Using SIESTA, we computed the net spin moments per atom of 14 crystals of space group P2/m at the PBEsol level. The results are listed in the table. All calculations were performed on structures that had previously been relaxed with PBE. The column for the mean atomic mass contains values derived from the chemical formulae, not from the calculations.

| crystal | mean atomic mass (u) | net moment per atom (μB) |
|---|---|---|
| NaV2S4 | 36.2 | 0.00 |
| Hf2TiCrN4 | 64.1 | 0.00 |
| Ti3Al2Cu | 43.5 | 0.00 |
| AlCuSb4O12 | 42.8 | 0.01 |
| Li2VInO4 | 30.5 | 0.25 |
| Li2VAlO4 | 19.5 | 0.25 |
| Li2VGaO4 | 24.8 | 0.25 |
| NbV3O8 | 31.1 | 0.33 |
| ZrHfMo2O8 | 49.1 | 0.33 |
| NbV2WO8 | 42.2 | 0.34 |
| CoNiCu2 | 61.2 | 0.51 |
| MnCu5 | 62.1 | 0.62 |
| NaCr2S4 | 36.5 | 0.72 |
| Fe8Co5Ni3 | 57.3 | 2.06 |

We find no evident connection between the mean atomic mass and the net spin moment per atom for this set of crystals.